Table of distance to the site's neighbours and change in volume per atom for point defects in crystals that contain manganese

All values in the table come from PET-OMat-S calculations in UPET, and they cover the distance to the site's neighbours and change in volume per atom of 19 point defects in crystals that contain manganese.

\begin{tabular}{lrrrr}
\hline
crystal & crystal structure & defect & mean distance to neighbours (Å) & change in volume (\%) \\
\hline
MgMnO3 & R-3 & Zn-doped, cell of 40 atoms & 2.1533 & 0.23 \\
MnNiHO3 & Cmc2\_1 & Au-doped, cell of 24 atoms & 2.1860 & 2.41 \\
CsMnF3 & cubic perovskite & Cu-doped, cell of 30 atoms & 2.1912 & -1.00 \\
Mn6Ni16Ge7 & Fm-3m & Si-doped, cell of 29 atoms & 2.2794 & -1.04 \\
Mn5Si3 & P6\_3/mcm & 10\% Co & 2.3739 & 0.08 \\
MnGa4 & Im-3m & Ge-doped, cell of 30 atoms & 2.3793 & 0.11 \\
Mn3Fe3Si2 & R3m & 16.7\% Cr & 2.4080 & -0.20 \\
MnFe2Si & Heusler & Mg-doped, cell of 32 atoms & 2.4757 & -0.02 \\
MnAlFe2 & Heusler & Zn-doped, cell of 32 atoms & 2.5168 & 1.23 \\
MnFe2Co4Ni5 & Pmmm & 12.5\% Cu & 2.5171 & 0.48 \\
MnNi & CsCl type & Pt-doped, cell of 32 atoms & 2.5894 & 1.57 \\
Mn6PtIr & P-6m2 & 8.33\% Cu, +1\% biaxial strain in the (0001) plane & 2.5905 & 2.08 \\
MnPtSb & half-Heusler & Ga-doped, cell of 24 atoms & 2.6411 & -1.42 \\
Mn2CoIrGe2 & P-6m2 & Ru-doped, cell of 36 atoms & 2.6515 & -0.39 \\
MnZnS2 & P3m1 & Sn-doped, cell of 36 atoms & 2.7064 & 1.95 \\
MnAlGe & P4/nmm & 25\% Mg & 2.7281 & 5.90 \\
VMnAlC & P-6m2 & 12.5\% Sn & 2.8124 & 1.49 \\
Mn2HgSn & Pmmm & Al-doped, cell of 32 atoms & 2.8357 & -2.21 \\
MnSbSe2I & C2/m & 25\% Sn & 3.0091 & -0.76 \\
\hline
\end{tabular}

MnAlGe with 25% Mg has the largest change in volume per atom in the table, at 5.90 %, and Al-doped Mn2HgSn the smallest, at -2.21 %. For these crystals, the change in volume per atom does not follow the distance to the site's neighbours in any obvious way. Au-doped MnNiHO3 and Cu-doped CsMnF3 have nearly the same distance to the site's neighbours (2.1860 Å and 2.1912 Å), but clearly different values of the change in volume per atom: 2.41 % against -1.00 %.